Using PBE in FLEUR, we computed the maximum atomic spin moments of 10 crystals that contain vanadium. The table summarizes these results. Before computing these properties, we relaxed each structure with PBEsol. Unlike the other columns, the mean atomic mass comes from the formula.

| crystal | structure | max. spin moment of an atom (μB) | mean atomic mass (u) |
|---|---|---|---|
| TiNbV2O8 | Immm | 1.16 | 30.89 |
| VGeO4 | Cmmm | 0.85 | 31.26 |
| HfTi2VO8 | Cmm2 | 0.81 | 37.76 |
| HfVO4 | P2_1/c | 0.89 | 48.90 |
| VMn | WC type | 1.34 | 52.94 |
| NaVSe2 | R-3m | 1.85 | 57.97 |
| Hf2TiVN4 | Cmmm | 1.30 | 63.98 |
| V2Ge2Te5 | P-3m1 | 2.01 | 98.35 |
| TaVTe4 | P2/m | 1.29 | 123.72 |
| VPtTe4 | P2/m | 1.58 | 126.07 |

- In most cases, the crystals with a larger maximum atomic spin moment also have a higher mean atomic mass.
- NaVSe2 and TaVTe4 run against this trend. NaVSe2 has the larger maximum atomic spin moment (1.85 μB against 1.29 μB). Yet its mean atomic mass is lower (57.97 u against 123.72 u).
- The trend likewise fails for TiNbV2O8 and HfTi2VO8. With 1.16 μB against 0.81 μB, TiNbV2O8 has the larger maximum atomic spin moment. The mean atomic mass of TiNbV2O8 (30.89 u) is still lower than that of HfTi2VO8 (37.76 u).
- Hf2TiVN4 and TaVTe4 have nearly the same maximum atomic spin moment, at 1.30 μB and 1.29 μB. Their mean atomic masses differ clearly, at 63.98 u and 123.72 u.